Formation energy, mean nearest-neighbour distance and density in crystals of space group Pbcn from calculations

I calculated the formation energy, mean nearest-neighbour distance and density of 7 crystals of space group Pbcn with SevenNet-0+D3(BJ). The program used was SevenNet. The results are collected in the table. The mean atomic mass depends only on the chemical formula. It is therefore not a calculated property.

| crystal | formation energy (eV/atom) | mean nearest-neighbour distance (Å) | mean atomic mass (u) | density (g/cm³) |
|---|---|---|---|---|
| TaAlO4 | -3.01 | 1.90 | 45.32 | 7.4 |
| SnO2 | -1.79 | 2.05 | 50.24 | 6.9 |
| GeO2 | -1.73 | 1.88 | 34.88 | 6.2 |
| MgNb2O6 | -2.70 | 1.91 | 34.01 | 4.9 |
| LiInF4 | -2.69 | 2.02 | 32.96 | 4.6 |
| SiO2 | -2.71 | 1.77 | 20.03 | 4.3 |
| CO2 | -1.35 | 1.17 | 14.67 | 1.7 |

Most crystals with a higher density also show a higher mean atomic mass. This does not have to hold for every pair. Comparing TaAlO4 and SnO2 shows an exception. The density is higher for TaAlO4 (7.4 g/cm³) than for SnO2 (6.9 g/cm³). The mean atomic mass, however, is lower for TaAlO4 (45.32 u) than for SnO2 (50.24 u). Why is SnO2 less dense than TaAlO4, even with its heavier atoms? The answer lies in the volume per atom. In SnO2 it is 12.17 Å³. In TaAlO4 it is 10.13 Å³. The larger volume outweighs the extra mass.